This page collects calculated minimum direct gaps for 16 crystals that contain lanthanum. The calculations used AM05 in SIESTA 5.4.2. We did not relax the structures again here. They had already been relaxed with PBE. The column for mean atomic mass comes from the formula alone.

```
crystal             mean atomic mass (u)  minimum direct gap (eV)
LaTaO4 (P2/c)                         64                    4.061
La2LuYO6 (P3m1)                       64                    4.193
LaAl2BiO6 (I-42m)                     50                    2.476
La2LuAl3O9 (Cmmm)                     45                    3.531
LaLuAl2O6 (I-42m)                     46                    3.799
LaLuO3 (I4/mcm)                       72                    2.258
Ba2LaNbO6 (C2/m)                      60                    3.083
Li3LaSeC (P3m1)                       42                    1.752
LaLuAl2O6 (R32)                       46                    4.947
LaNbO4 (P-4m2)                        49                    2.006
LaLuAl2O6 (P-3m1)                     46                    3.583
LaScAl2O6 (I-42m)                     33                    3.059
LaScAl2O6 (R32)                       33                    3.816
LaYAl2O6 (I-42m)                      38                    3.606
LaYAl2O6 (R32)                        38                    4.554
LaTiAlSnO6 (F-43m)                    43                    2.158
```

In these crystals, minimum direct gap and mean atomic mass do not appear to be related in any clear way. Of all entries, LaLuAl2O6 (R32) has the largest minimum direct gap, 4.947 eV. Li3LaSeC has the smallest one, 1.752 eV. Ba2LaNbO6 and LaScAl2O6 (I-42m) have nearly the same minimum direct gap, 3.083 eV and 3.059 eV. Their mean atomic mass differs clearly: 60 u against 33 u.